On the volume per atom and density of crystals of space group P2_1/c

Calculations with PET-MAD-S 1.6 in UPET gave the volume per atom and density listed here for 14 crystals of space group P2_1/c. The mean atomic mass was derived from the formula rather than computed.

```
crystal	volume per atom (Å³)	mean atomic mass (u)	density (g/cm³)
La2Se2O	24.62	90.35	6.095
SrPSe3	27.34	71.10	4.318
BeInN	13.69	45.95	5.573
CdP4	20.72	47.26	3.787
AuP2	19.10	86.31	7.503
BeAgN	11.56	43.63	6.268
Cd3TeO6	12.55	56.08	7.422
MgPdTe4	27.45	106.85	6.464
RuSbS	18.52	84.96	7.619
MgSbF5	13.64	34.44	4.194
LuScAl2O6	11.01	36.99	5.577
BaBeS4	22.01	45.76	3.453
AgPbAsS3	23.97	81.03	5.613
ZrHfO4	12.69	55.62	7.277
```

Where the mean atomic mass was higher, the volume per atom was usually larger too. A counterexample was Cd3TeO6 compared with BaBeS4. Its mean atomic mass of 56.08 u exceeded the 45.76 u of BaBeS4, but its volume per atom of 12.55 Å³ was smaller than the 22.01 Å³ of BaBeS4.

BeInN and BaBeS4 had nearly the same mean atomic mass, 45.95 u and 45.76 u, but clearly different volume per atom: 13.69 Å³ against 22.01 Å³. The smallest volume per atom in the table belonged to LuScAl2O6 (11.01 Å³), the largest to MgPdTe4 (27.45 Å³).